This table gives computed band gaps for 6 crystals of space group F-43m. The calculations used TASK as implemented in GPAW 26.7.0. Structural relaxation preceded these calculations and used PBEsol. The mean atomic mass is not a computed result. It follows directly from the chemical formula.

```
crystal     mean atomic mass (u)  band gap (eV)
MgZnGa4O8                  35.47          4.609
BaSrTiSnO6                 48.75          3.959
BaSrZrPbO6                 61.94          3.369
Zn2SeS                     60.45          3.183
HfTiSnPbO6                 64.83          2.919
CaRuPbBiO6                 65.33          0.330
```

In most cases, the crystals with a higher mean atomic mass have a smaller band gap. An exception appears for BaSrZrPbO6 and Zn2SeS. Their mean atomic masses are 61.94 u and 60.45 u, so the mean atomic mass of BaSrZrPbO6 is higher. Their band gaps are 3.369 eV and 3.183 eV, so the band gap of BaSrZrPbO6 is larger.

The mean atomic mass barely separates HfTiSnPbO6 (64.83 u) from CaRuPbBiO6 (65.33 u). The band gap does, with 2.919 eV against 0.330 eV. MgZnGa4O8 has the largest band gap in the table, at 4.609 eV. CaRuPbBiO6 has the smallest, at 0.330 eV. The 3 crystals that contain lead have a mean band gap of 2.206 eV. The remaining crystals average 3.917 eV.